Calculated values of longitudinal speed of sound, Poisson's ratio, volume per atom and Debye temperature are given for 10 crystals that contain tin. All calculations were carried out in CP2K 2026.2 at the LDA level.

```
crystal     structure  longitudinal speed of sound (km/s)  Poisson's ratio  volume per atom (Å³)  elastic Debye temperature (K)
CdSnTeSe         P4mm                               3.305             0.34                26.340                            184
ZrSnO4         P2_1/c                               7.361             0.31                11.067                            573
Sn3PbS4         Pm-3m                               4.322             0.27                23.393                            281
SnS              Pnma                               3.783             0.24                23.038                            256
Ge3Sn5          P-43m                               4.064             0.24                28.675                            257
Si3Sn            C2/m                               6.332             0.23                22.370                            439
Si7Sn            Pmm2                               7.295             0.23                20.965                            518
SiGeSn2         P-4m2                               4.684             0.23                26.521                            308
SnTe        rock salt                               3.741             0.22                30.532                            236
Si4Ge6SnPb       Pmm2                               5.128             0.22                22.773                            358
```

The order of the crystals by Debye temperature is identical to their order by longitudinal speed of sound. The Debye temperature ranges from 184 K for CdSnTeSe to 573 K for ZrSnO4.